We report calculated change in volume per atom and distance to the site's neighbours for 7 point defects in crystals that contain germanium. Calculations used PET-OMat-S+D3(BJ) in UPET 0.3.1.

```
crystal   crystal structure                                                                defect  change in volume (%)  mean distance to neighbours (Å)
CsGeI3                  R3m                                                               16.7% S                -8.307                           2.3400
GeS2               P4_2/nmc                                            Zn-doped, cell of 24 atoms                 0.521                           2.2990
ZnGeN2                  R3m                                            Au-doped, cell of 28 atoms                 2.041                           2.1922
MgZnGeO4               Imma                                             N-doped, cell of 28 atoms                 0.211                           1.9791
GeC                  P6_3mc    Al-doped, −2% biaxial strain in the (0001) plane, cell of 32 atoms                 0.163                           1.9669
MgGeN2               Pna2_1                                            Ga-doped, cell of 32 atoms                 0.849                           1.9400
BaGeF6                 R-3m  Al-doped, +1.6% biaxial strain in the (0001) plane, cell of 32 atoms                -0.486                           1.8332
```

The largest distance to the site's neighbours is found for CsGeI3 with 16.7% S, the smallest distance to the site's neighbours for Al-doped BaGeF6. The data give no consistent trend linking change in volume per atom to distance to the site's neighbours.